For 16 crystals that contain iridium, transverse speed of sound, longitudinal speed of sound, mean nearest-neighbour distance and elastic constant C44 were computed using PBEsol in the unnamed code, and the results are collected below.

```
crystal   structure  transverse speed of sound (km/s)  longitudinal speed of sound (km/s)  mean nearest-neighbour distance (Å)  C44 (GPa)
IrP3           Im-3                               4.0                                 6.8                                2.270        116
TiIr7         Fm-3m                               3.4                                 5.7                                2.709        286
Ta2Al3Ir   P6_3/mmc                               3.1                                 5.5                                2.621        121
NiIr3        P4/mmm                               3.1                                 5.5                                2.606        240
Al2RhIr      P4/mmm                               3.1                                 5.8                                2.576        129
Nb3Ir         Pm-3n                               3.0                                 5.7                                2.632         83
TiIrWMo       F-43m                               2.9                                 5.5                                2.689        122
HfIrSi        P-62m                               2.9                                 5.2                                2.549        113
NbAl2Ir      P4/mmm                               2.8                                 5.6                                2.754        113
IrSb3          Im-3                               2.6                                 4.6                                2.621         56
Cu2Ir     CdI2 type                               2.6                                 5.1                                2.540         76
GaIr3Ge2     P6/mmm                               2.5                                 4.9                                2.549         79
ScIrSi3        I4mm                               2.5                                 5.4                                2.434         41
TiIrRuW        P4mm                               2.3                                 4.9                                2.562         93
Cu2AgIr        P3m1                               2.3                                 4.7                                2.574         44
NiIrSn4      P4/mmm                               2.0                                 4.1                                2.699         38
```

At 286 GPa, the elastic constant C44 of TiIr7 is the highest in the set, while NiIrSn4 sits at the bottom with 38 GPa. Crystals with a higher elastic constant C44 mostly have a higher transverse speed of sound as well, though not in every case. Compare TiIrRuW with IrSb3. The elastic constant C44 of TiIrRuW is 93 GPa, that of IrSb3 56 GPa, and yet the transverse speed of sound of TiIrRuW (2.3 km/s) is lower than that of IrSb3 (2.6 km/s).